Using PET-OMat-S in UPET, I worked out the formation energy, mean nearest-neighbour distance and density for 11 crystals that contain zinc, and these calculated values make up the table below. The column for mean atomic mass follows from the formula alone and did not need any calculation.

| crystal | structure | formation energy (eV/atom) | mean atomic mass (u) | mean nearest-neighbour distance (Å) | density (g/cm³) |
|---|---|---|---|---|---|
| MgZnSe2 | Pca2_1 | -0.98 | 62 | 2.51 | 4.07 |
| Y2ZnHg | Heusler | -0.43 | 111 | 3.17 | 7.51 |
| MnZn6 | Cmmm | 0.02 | 64 | 2.63 | 6.92 |
| ZnSb | Pbca | -0.02 | 94 | 2.68 | 6.15 |
| ZnCd2HgSe2S2 | Pm | -0.51 | 89 | 2.53 | 5.57 |
| LiZnPS4 | I-4 | -0.68 | 33 | 2.16 | 2.50 |
| V2Zn5Al | C222 | 0.07 | 57 | 2.70 | 6.42 |
| ZnCrFeCo | F-43m | 0.21 | 58 | 2.52 | 7.84 |
| ZnTe | P6_422 | -0.34 | 96 | 2.71 | 6.03 |
| MnZnSeS | R3m | -0.45 | 58 | 2.61 | 5.22 |
| ZnSnAs2 | P-4m2 | -0.19 | 83 | 2.54 | 5.27 |

ZnCrFeCo comes out with the highest formation energy in the table, 0.21 eV/atom, whilst MgZnSe2 has the lowest formation energy, -0.98 eV/atom. Broadly speaking, the formation energy and the density rise together, though there are some exceptions. ZnSb and Y2ZnHg are a case where the tendency fails, since ZnSb has the higher formation energy (-0.02 eV/atom compared with -0.43 eV/atom) but a density that is lower (6.15 g/cm³ compared with 7.51 g/cm³). The 3 crystals that contain selenium have a mean formation energy of -0.65 eV/atom, whereas the others have a mean of -0.17 eV/atom.